# Films that contain silver: electron affinity, minimum direct gap and ionisation energy

This table covers 9 films that contain silver. Its columns give the electron affinity, minimum direct gap and ionisation energy. The numbers come from HSEsol calculations run in VASP 6.6.1. Before these calculations, the structures were relaxed. The method used for that step was PBE.

\begin{tabular}{lrrrrr}
\hline
crystal & crystal structure & film & electron affinity (eV) & minimum direct gap (eV) & ionisation energy (eV) \\
\hline
NaAgO(110) & half-Heusler & 8.1 Å & 3.17 & 1.1 & 4.223 \\
AgBiS(010) & Pnma & 6.6 Å & 4.23 & 1.3 & 5.300 \\
LiAgF2(100) & Pmn2\_1 & 9.4 Å & 4.61 & 3.3 & 7.385 \\
Cu6Ag2SeO3(0001) & – & 12 Å, Se at the surface & 3.89 & 2.2 & 6.031 \\
BaMgAg2O4(001) & – & 9 Å, Mg at the surface & 4.42 & 1.9 & 6.316 \\
Cu6Ag2SO3(0001) & – & 12 Å, S at the surface & 4.12 & 2.2 & 6.261 \\
Cu3AgO2(0001) & – & 12 Å, O at the surface & 4.30 & 2.1 & 6.314 \\
CuAgBr2(11-20) & R3m & 8.4 Å & 4.03 & 2.4 & 6.428 \\
CuAgCl2(11-20) & P3m1 & 7.9 Å & 3.82 & 2.9 & 6.685 \\
\hline
\end{tabular}

The ionisation energy and the minimum direct gap tend to move together. Where the ionisation energy is higher, the minimum direct gap is usually larger too. A few crystals may not follow this. Here is one exception. The ionisation energy of BaMgAg2O4(001) is 6.316 eV, and that of Cu6Ag2SeO3(0001) is 6.031 eV. So BaMgAg2O4(001) has the higher ionisation energy. But the minimum direct gap of BaMgAg2O4(001) is smaller: 1.9 eV, compared with 2.2 eV for Cu6Ag2SeO3(0001). The ionisation energy is highest for LiAgF2(100). Its value is 7.385 eV. The ionisation energy is lowest for NaAgO(110). Its value is 4.223 eV.